Density of states near the Fermi level, degree of spin polarisation near the Fermi level and net spin moment per atom of crystals that contain cobalt

For 12 crystals that contain cobalt, the density of states near the Fermi level, degree of spin polarisation near the Fermi level and net spin moment per atom were calculated with PBEsol, using GPAW. The results are given in the following table. The structures used were those relaxed previously with LDA, a separate method. Unlike the other columns, the mean atomic mass was not calculated but derived from the formula.

| crystal | structure | mean atomic mass (u) | DOS within 0.2 eV of the Fermi level (states/eV per atom) | degree of spin polarisation (%) | net moment per atom (μB) |
|---|---|---|---|---|---|
| LaCo3B | Pm-3m | 65.3 | 0.8 | 34 | 0.091 |
| Co2Pd | CdI2 type | 74.8 | 0.8 | 58 | 1.240 |
| Co3Au3Sn2 | R3m | 125.6 | 0.8 | 49 | 0.487 |
| CrCoAs | P4/nmm | 62.0 | 1.0 | 59 | 0.668 |
| Fe4Co3Pd | Im-3m | 63.3 | 1.0 | 72 | 2.042 |
| AlCo6W | P4/mmm | 70.6 | 1.1 | 23 | 0.104 |
| AlCo6Mo | P4/mmm | 59.6 | 1.1 | 18 | 0.074 |
| NbAlCo6 | P4/mmm | 59.2 | 1.2 | 28 | 0.217 |
| TiFeCoRe | P4mm | 87.2 | 1.2 | 28 | 0.569 |
| MnCoNi2 | C2/m | 57.8 | 1.5 | 24 | 0.235 |
| GaInCo4 | P-6m2 | 70.0 | 1.7 | 65 | 0.637 |
| InTlCo4 | P-6m2 | 92.5 | 1.8 | 68 | 0.718 |

A larger net spin moment per atom mostly goes together with a higher degree of spin polarisation near the Fermi level in this table. An exception is found in MnCoNi2 and LaCo3B: the net spin moment per atom of MnCoNi2 is larger (0.235 μB against 0.091 μB), but its degree of spin polarisation near the Fermi level of 24 % is lower than the 34 % of LaCo3B. The mean net spin moment per atom is 0.132 μB among the 3 crystals that contain aluminium and 0.743 μB among the remainder.